Here are 16 crystals that contain bismuth with their shear modulus, mean nearest-neighbour distance, Poisson's ratio and elastic constant C11, all calculated with PET-MAD-S 1.6 in UPET.

```
crystal	structure	shear modulus (GPa)	mean nearest-neighbour distance (Å)	Poisson's ratio	C11 (GPa)
CaHgBi	half-Heusler	2.6	3.104	0.474	53
CaBi3	Cu3Au type	5.7	3.512	0.443	50
CsRe2BiO8	P-3m1	5.7	1.936	0.355	29
InIrBi	half-Heusler	32.8	2.824	0.352	148
AlInBiAs	P3m1	23.4	2.581	0.296	85
Na6BiP	P-6m2	10.2	2.950	0.295	40
CaMgBiF	P4/nmm	23.6	2.661	0.286	95
Mg3BiH3	Pm-3m	21.7	2.668	0.273	81
InBiN2	P4/mmm	84.0	2.449	0.266	261
AlGa2BiAs2	I-4m2	35.8	2.525	0.245	109
SrHfBiSb	R3m	31.9	3.052	0.243	93
KSnBi	P6_3mc	12.7	3.207	0.235	38
NaLiVBiO6	R3	35.3	1.936	0.229	191
NaMgBi	P4/nmm	18.1	3.054	0.228	60
Nb2Ge2BiSb	P4mm	79.0	2.783	0.209	176
LiBiF6	R-3	21.2	2.012	0.118	46
```

The shear modulus is highest for InBiN2, at 84.0 GPa, and lowest for CaHgBi, at 2.6 GPa. On the whole, the elastic constant C11 rises with the shear modulus: where the shear modulus is higher, the elastic constant C11 tends to be higher too. KSnBi and CaHgBi go against this: KSnBi has the higher shear modulus (12.7 GPa against 2.6 GPa), yet its elastic constant C11 is lower, 38 GPa against 53 GPa. Averaged over the crystals that contain indium, 3 in all, the shear modulus is 46.7 GPa. For the rest it is 23.3 GPa. This kind of calculation leaves open whether each of these crystals can be made, and a few of them exist only on paper.